Values of effective hole mass and band gap for 14 crystals that contain oxygen are given below. They were computed with Quantum ESPRESSO 7.5 using LDA. The column for mean atomic mass is computed from the formula alone.

```
crystal,structure,hole mass (mₑ),mean atomic mass (u),band gap (eV)
LaInO3,P3m1,1.65,60.3,1.627
BaSrZrTiO6,Pmmm,1.25,46.0,2.319
La2ScAlO6,C2/m,1.40,44.6,3.976
Na2CdSe2O6,R-3m,4.30,37.5,3.843
SnSiO4,I4_1md,1.35,35.1,2.665
AsNO,I2_12_12_1,1.92,35.0,2.099
Sc2ZnO4,spinel,0.94,31.3,3.011
NbAlO4,C2/c,1.06,30.6,2.641
Mg2ZnO3,P-3m1,1.07,27.0,3.376
CaMg4O5,Immm,0.82,21.7,4.440
TiSi3O8,R3m,1.45,21.7,4.337
SiO2,P4_12_12,1.90,20.0,5.581
LiAlO2,R-3m,1.70,16.5,6.763
NaLiO,P6_3/mmc,1.43,15.3,3.385
```

Effective hole mass: maximum 4.30 mₑ for Na2CdSe2O6, minimum 0.82 mₑ for CaMg4O5. Across the listed crystals, effective hole mass and band gap vary without a clear connection. Similar effective hole mass does not imply similar band gap: AsNO has 1.92 mₑ and 2.099 eV, SiO2 has 1.90 mₑ and 5.581 eV. These calculations do not show whether all of these crystals can be made. Some exist only on paper.